The table below lists the density and mean nearest-neighbour distance of 8 crystals that contain vanadium, which I calculated with SevenNet-0+D3(BJ) in SevenNet. I derived the mean atomic mass from each formula. It is not an output of the calculations.

```
crystal           density (g/cm³)  mean atomic mass (u)  mean nearest-neighbour distance (Å)
VClO (Pmmn)                   3.5                    34                               2.1227
VCr2AlO6 (R3)                 4.6                    28                               1.9390
Zr2TiVS8 (P-3m1)              3.8                    45                               2.4779
Li2V4O11 (C2/m)               3.4                    23                               1.7538
VCu3Se4 (P-43m)               5.7                    70                               2.3716
V4Ag2O11 (C2/m)               4.7                    35                               1.8029
V2O5 (Pmmn)                   3.3                    26                               1.7197
LuVO4 (I4_1/amd)              6.2                    48                               1.8157
```

LuVO4 has the highest density in the table, at 6.2 g/cm³, and V2O5 the lowest density, at 3.3 g/cm³. Sorting the table by density puts most crystals in a similar order by mean atomic mass, so a higher density usually means a higher mean atomic mass. An example against the trend: VCr2AlO6 has a higher density than VClO, 4.6 g/cm³ compared with 3.5 g/cm³, and still a lower mean atomic mass, 28 u compared with 34 u. The atoms of VClO are heavier than those of VCr2AlO6, yet VClO is less dense. Each atom takes up more room (16.424 Å³ against 9.932 Å³), and that explains it.